Below are 11 films that contain selenium. Their mean nearest-neighbour distance and surface energy come from calculations with Stillinger-Weber, run in LAMMPS.

| crystal | crystal structure | film | mean nearest-neighbour distance (Å) | surface energy (J/m²) |
|---|---|---|---|---|
| Zn5SeS4(11-20) | R3m | 7.8 Å | 2.3533 | 1.1 |
| Zn3SeS2(100) | Imm2 | 9.6 Å | 2.3733 | 1.1 |
| ZnSe(110) | zinc blende | 15.9 Å | 2.4547 | 1.0 |
| Zn4TeSeS2(010) | Cm | 10.1 Å | 2.4097 | 0.9 |
| Cd4SeS3(010) | Cm | 10.6 Å | 2.5371 | 0.9 |
| Zn2SeS(010) | Pmc2_1 | 20.5 Å | 2.3850 | 0.9 |
| Cd5Se2S3(11-20) | R3m | 8.5 Å | 2.5438 | 0.9 |
| CdSe(11-20) | wurtzite | 10.8 Å | 2.6194 | 0.8 |
| Zn5Te4Se(010) | Cm | 8.5 Å | 2.5685 | 0.7 |
| ZnCdSe2(010) | Pmc2_1 | 14.4 Å | 2.4986 | 0.7 |
| ZnCdHg4Se6(010) | Cm | 12.8 Å | 2.5575 | 0.5 |

For the mean nearest-neighbour distance, the two ends of the range are CdSe(11-20) and Zn5SeS4(11-20). CdSe(11-20) sits at the top with 2.6194 Å, and Zn5SeS4(11-20) sits at the bottom with 2.3533 Å. Compare the columns for mean nearest-neighbour distance and surface energy. Where the mean nearest-neighbour distance is larger, the surface energy is mostly lower. The tendency does not hold everywhere. Take ZnSe(110) and Zn2SeS(010). The mean nearest-neighbour distance of ZnSe(110) is 2.4547 Å and that of Zn2SeS(010) is 2.3850 Å, so ZnSe(110) has the larger mean nearest-neighbour distance. Even so, the surface energy of ZnSe(110) is higher than that of Zn2SeS(010), 1.0 J/m² compared with 0.9 J/m².